Here we turn to 10 crystals of three elements. Their band gaps, as listed in the table, come from calculations with WC performed in FLEUR MaX-R8.1. Relaxation of the crystal structures had been carried out with PBE before the present calculations. As for the mean atomic mass, it follows from the formula alone and is not a product of the calculations.

```
crystal                band gap (eV)  mean atomic mass (u)
MgTiO3 (P4mm)                  2.901                    24
MgZnF4 (Cmmm)                  4.761                    28
Ga3AlN4 (P-43m)                2.091                    37
SrTiO3 (P4mm)                  1.823                    37
Al2CdS4 (spinel)               2.344                    42
AlGa2Fe9 (I4/mmm)              0.000                    56
SrMg2Sb2 (P-3m1)               0.959                    76
Cd2TeS (P4/mmm)                0.000                    96
PdPtSi (half-Heusler)          0.000                   110
ZrTaMo (Cmmm)                  0.000                   123
```

The table shows a general tendency for the band gap to decrease with increasing mean atomic mass, even if individual crystals depart from it. Counter to this trend, the mean atomic mass of Al2CdS4 (42 u) is higher than that of SrTiO3 (37 u), and yet the band gap of Al2CdS4 (2.344 eV) is larger than that of SrTiO3 (1.823 eV). Averaged over the 3 crystals that contain magnesium, the band gap is 2.874 eV, whereas the others average 0.894 eV.